Table: formation energy and density for crystals that contain hafnium

Below are calculated formation energy and density for 18 crystals that contain hafnium. The method throughout is r2SCAN, and the code is VASP 6.6.1. The mean atomic mass column is taken from the formula, not from any of the runs.

| crystal | mean atomic mass (u) | formation energy (eV/atom) | density (g/cm³) |
|---|---|---|---|
| HfSi2GeO8 (P1) | 36 | -2.8248 | 6.066 |
| Sr2HfTiO6 (Pmm2) | 50 | -3.5943 | 6.346 |
| Sr2HfFeO6 (Fm-3m) | 51 | -2.9450 | 6.960 |
| ZrHf2TiO8 (Cmmm) | 52 | -3.7041 | 7.188 |
| Zr7HfC3N5 (Cm) | 58 | -1.7002 | 7.743 |
| Ce3HfO8 (P4/mmm) | 61 | -3.7468 | 7.948 |
| ZrHfCoNi3Si4 (P2) | 62 | -0.7979 | 7.632 |
| Hf2Ti2C3N (R-3m) | 63 | -1.3111 | 9.366 |
| ZrHf3O8 (C222) | 63 | -3.8624 | 7.481 |
| HfTiTa2Si8 (Cm) | 68 | -0.3929 | 7.487 |
| Hf3Nb5C8 (Amm2) | 69 | -0.8906 | 9.761 |
| SrHfN2 (R-3m) | 74 | -1.6691 | 8.586 |
| CaHfPd4P4 (C2/m) | 77 | -0.7832 | 7.602 |
| Hf3SiCN3 (P4mm) | 77 | -1.1939 | 11.153 |
| Hf5NO4 (R-3m) | 97 | -2.2334 | 13.732 |
| HfGe3 (I4/mmm) | 99 | -0.0963 | 8.947 |
| Hf2SO (P-6m2) | 101 | -1.9836 | 11.732 |
| HfOsSi (P-62m) | 132 | -0.9166 | 14.114 |

The density and the mean atomic mass mostly rise together here, with a few crystals out of step. An exception to watch for is Hf2Ti2C3N. Its density of 9.366 g/cm³ is above the 7.602 g/cm³ of CaHfPd4P4, and still its mean atomic mass (63 u) is lower than that of CaHfPd4P4 (77 u). The volume per atom of CaHfPd4P4 is 16.778 Å³, against 11.142 Å³ for Hf2Ti2C3N. That is why CaHfPd4P4 is the less dense of the two even though its atoms are heavier, as density is mean atomic mass divided by volume per atom.